This section reports calculated values of the static permittivity, minimum optical phonon frequency, electronic permittivity and formation energy for 15 crystals of three elements. All calculations were carried out in VASP at the PBEsol level.

| crystal | structure | static relative permittivity | min. optical phonon at Γ (cm⁻¹) | electronic relative permittivity | formation energy (eV/atom) |
|---|---|---|---|---|---|
| LiSbF6 | Fm-3m | 5 | −49.81 | 1.92 | −2.551 |
| K2BrCl | R-3m | 5 | 85.00 | 2.51 | −1.914 |
| K3IBr2 | P-6m2 | 6 | 43.20 | 2.74 | −1.738 |
| Na3BrCl2 | I4/mmm | 6 | 55.10 | 2.69 | −1.775 |
| CsKSe | half-Heusler | 7 | 85.57 | 3.53 | −1.057 |
| BPS4 | I-4 | 8 | 133.18 | 6.62 | −0.326 |
| GaAlP2 | Cm | 12 | 82.29 | 9.43 | −0.485 |
| ZnAl2Se4 | spinel | 13 | 86.01 | 8.20 | −0.808 |
| HfGeO4 | C2/m | 15 | 80.92 | 3.96 | −2.628 |
| LaScO3 | P-6m2 | 17 | 110.08 | 4.01 | −3.293 |
| ScCuS2 | P3m1 | 20 | 108.71 | 10.99 | −1.346 |
| ZrZnO3 | R3c | 32 | 89.60 | 5.04 | −2.641 |
| TaAlO4 | Cmmm | 40 | 108.02 | 4.70 | −2.983 |
| ScInN2 | I4_1/amd | 46 | 140.62 | 9.54 | −0.919 |
| Ti2N2O | Cc | 54 | 180.55 | 12.12 | −1.973 |

Although the electronic permittivity of GaAlP2 (9.43) is close to that of ScInN2 (9.54), the two differ clearly in static permittivity, with 12 against 46. The electronic permittivity and the static permittivity show a broad tendency to go together. Crystals with a higher electronic permittivity mostly also have a higher static permittivity.

The trend does not hold for all pairs. The electronic permittivity of GaAlP2 is higher than that of TaAlO4 (9.43 against 4.70), but its static permittivity is lower (12 against 40). Another case of this kind concerns BPS4 and HfGeO4. The electronic permittivity of BPS4, at 6.62, is higher than the 3.96 found for HfGeO4. Nevertheless, its static permittivity is lower, with 8 compared with 15. It should be understood that the negative values in the phonon table stand for imaginary frequencies, and that these indicate an instability of the structure in this form.